Gap between filled and empty levels and defect formation energy computed for a set of selenium vacancies in crystals that contain sulfur

The values of gap between filled and empty levels and defect formation energy shown here for 8 selenium vacancies in crystals that contain sulfur were obtained from calculations with PBEsol, run in VASP.

| crystal | crystal structure | defect | gap between filled and empty levels (eV) | defect formation energy (eV) |
|---|---|---|---|---|
| ZnCd2SeS2 | I-4m2 | Se vacancy, cell of 29 atoms | 1.122 | 2.4 |
| Cd3TeSeS | P3m1 | Se vacancy, cell of 23 atoms | 0.379 | 2.8 |
| InCuSeS | Pmm2 | Se vacancy, cell of 31 atoms | 0.364 | 1.7 |
| WSeS | – | Se vacancy, sheet, cell of 35 atoms | 1.280 | 2.5 |
| MgCd5Se3S3 | Pm | Se vacancy (next to 4 Cd), cell of 23 atoms | 1.449 | 2.6 |
| Zn6Se5S | P3m1 | Se vacancy (site 5 of 5), cell of 35 atoms | 1.393 | 3.4 |
| Cd3Se2S | Cm | Se vacancy (site 4 of 4), cell of 23 atoms | 1.202 | 2.5 |
| TaNbWSe4S2 | – | Se vacancy (site 2 of 4), sheet, cell of 26 atoms | 0.000 | 2.8 |

In this table, defect formation energy and gap between filled and empty levels show no clear relation to each other.

The defects are neutral, and their energies are for atoms exchanged with the pure elements.